Table of maximum atomic spin moments for crystals that contain antimony

The following table covers 9 crystals that contain antimony and gives their maximum atomic spin moments as calculated with SCAN in VASP 6.6.1. Before these runs, PBE relaxes each crystal structure. The formula alone sets the mean atomic mass, so this column is not a calculated result.

```
crystal            mean atomic mass (u)  max. spin moment of an atom (μB)
Ti2BiSbO6 (Cm)                     52.2                             0.725
Li3Ni2SbO6 (C2/c)                  29.7                             1.647
Li3Ni2SbO6 (C2/m)                  29.7                             1.658
MnFeSb2O6 (R3)                     45.0                             3.816
Mn2BiSbO6 (Cm)                     53.7                             3.833
BaCrSb2 (I4/mmm)                  108.2                             3.914
Mn2FeCuSb2 (R3m)                   78.8                             4.004
Mn2CoCuSb2 (R3m)                   79.3                             4.032
SmSbTe (P4/nmm)                   133.2                             5.267
```

Crystals with a higher mean atomic mass mostly have a larger maximum atomic spin moment as well. Ti2BiSbO6 and Li3Ni2SbO6 (C2/m) go the other way. Ti2BiSbO6 has the higher mean atomic mass, 52.2 u against 29.7 u, and still its maximum atomic spin moment is smaller, 0.725 μB against 1.658 μB. Splitting the table, the 5 crystals that contain oxygen give a mean maximum atomic spin moment of 2.336 μB, the remaining ones 4.304 μB. SmSbTe tops the table in maximum atomic spin moment with 5.267 μB. Ti2BiSbO6 sits at the bottom with 0.725 μB.

Calculations like these leave open whether every listed crystal can be made, and some exist only on paper.